## Density and volume per atom of elemental crystals

Below are 18 elemental crystals. Their density and volume per atom come from calculations with PBEsol in the unnamed plane-wave code.

| crystal | density (g/cm³) | volume per atom (Å³) |
|---|---|---|
| K (P2_1/m) | 0.9 | 73.82 |
| Br (diamond) | 3.3 | 40.23 |
| La (P6_3/mmc) | 6.8 | 34.01 |
| Bi (bcc) | 11.5 | 30.07 |
| Tl (Pm-3n) | 11.7 | 29.05 |
| Tl (P-1) | 11.8 | 28.77 |
| Sn (Pm-3m) | 7.1 | 27.91 |
| Ce (fcc) | 9.6 | 24.17 |
| W (diamond) | 12.8 | 23.75 |
| Cd (R-3m) | 8.7 | 21.50 |
| Se (hcp) | 6.2 | 20.99 |
| Li (P6_3/mmc) | 0.6 | 20.20 |
| Si (diamond) | 2.3 | 20.05 |
| As (fcc) | 6.7 | 18.45 |
| Ge (bcc) | 6.6 | 18.30 |
| Pt (fcc) | 21.5 | 15.04 |
| Rh (I4/mmm) | 11.5 | 14.84 |
| Ni (bcc) | 9.4 | 10.38 |

The largest volume per atom belongs to K, with 73.82 Å³. The smallest volume per atom belongs to Ni, with 10.38 Å³. Looking at the density and the volume per atom together, we find no clear relation between them. I used a simple rule for density. It is the mean atomic mass over the volume per atom. With u and Å³, a factor of 1.6605 converts it to g/cm³.